**Films that contain aluminium: minimum direct gap and ionisation energy**

Each row of the table is one of 16 films that contain aluminium. The columns give the minimum direct gap and ionisation energy. All entries were obtained with PBE in VASP. The calculations used structures relaxed earlier with PBEsol.

```
crystal           crystal structure    film  minimum direct gap (eV)  ionisation energy (eV)
AlIn2As3(11-20)                P3m1   4.2 Å                      1.8                     5.3
YAlO3(11-20)                   P3m1   9.9 Å                      3.4                     5.9
La2ScAlO6(11-20)                R-3   5.6 Å                      3.9                     5.8
Al2O3(11-20)                   R-3c   4.8 Å                      3.0                     6.7
AlIn2Sb2P(010)                 Imm2  11.0 Å                      0.4                     4.5
Al2GaAs3(100)                  Imm2   4.0 Å                      1.9                     5.5
AlTlAsP(11-20)                 P3m1   8.2 Å                      1.2                     5.3
GaAlAs2(11-20)                  R3m  16.1 Å                      1.2                     5.1
AlInTeC(11-20)                  R3m   5.8 Å                      0.5                     4.7
Al2SiGeO7(010)                   Cm  11.8 Å                      3.0                     7.1
AlAgTe2(11-20)                 P3m1   6.6 Å                      0.6                     5.1
AlBPN(010)                       Cm   7.7 Å                      0.5                     4.5
Al5InAs6(010)                    Cm  18.3 Å                      1.5                     5.2
Al2PN(11-20)                    R3m   6.9 Å                      1.4                     5.3
AlIn2P3(11-20)                 P3m1   8.1 Å                      1.7                     5.4
Al4GeO8(001)                   C2/m  22.7 Å                      2.1                     6.6
```

Crystals with a higher ionisation energy mostly have a larger minimum direct gap as well. An exception appears with Al2O3(11-20) and La2ScAlO6(11-20). With 6.7 eV, Al2O3(11-20) has the higher ionisation energy, while La2ScAlO6(11-20) has 5.8 eV. The minimum direct gap of Al2O3(11-20), 3.0 eV, is smaller than the 3.9 eV of La2ScAlO6(11-20). Taken together, the 5 crystals that contain oxygen average 3.1 eV in minimum direct gap. The remaining crystals average 1.2 eV. La2ScAlO6(11-20) has the largest minimum direct gap of the table, 3.9 eV. AlIn2Sb2P(010) has the smallest, 0.4 eV.